### The Fermi velocity and density of states near the Fermi level of crystals of three elements from calculation

The 6 crystals of three elements in the table were treated with LDA in GPAW 26.7.0 with local orbitals, and their Fermi velocity and density of states near the Fermi level are given as calculated. The crystal structures had been relaxed beforehand with rev-vdW-DF2. The mean atomic mass is not a calculated result but follows directly from the chemical formula.

| crystal | mean Fermi velocity (×10⁵ m/s) | mean atomic mass (u) | DOS within 0.2 eV of the Fermi level (states/eV per atom) |
|---|---|---|---|
| Fe2SeS (P4mm) | 2.784 | 55.7 | 0.65 |
| B2PN (P-3m1) | 9.641 | 16.7 | 0.29 |
| BSbN2 (P-6m2) | 5.736 | 40.1 | 0.45 |
| Fe2PCl (P4mm) | 2.439 | 44.5 | 0.73 |
| B2SbN (P-3m1) | 9.429 | 39.3 | 0.30 |
| ScBN2 (P-6m2) | 1.771 | 20.9 | 0.36 |

At the top of the Fermi velocity scale stands B2PN with 9.641 ×10⁵ m/s, at the bottom ScBN2 with 1.771 ×10⁵ m/s. Crystals with a higher Fermi velocity tend to have a lower density of states near the Fermi level. Compared with ScBN2, Fe2SeS has a higher Fermi velocity (2.784 ×10⁵ m/s against 1.771 ×10⁵ m/s) but a higher density of states near the Fermi level (0.65 states/eV per atom against 0.36 states/eV per atom), contrary to the trend.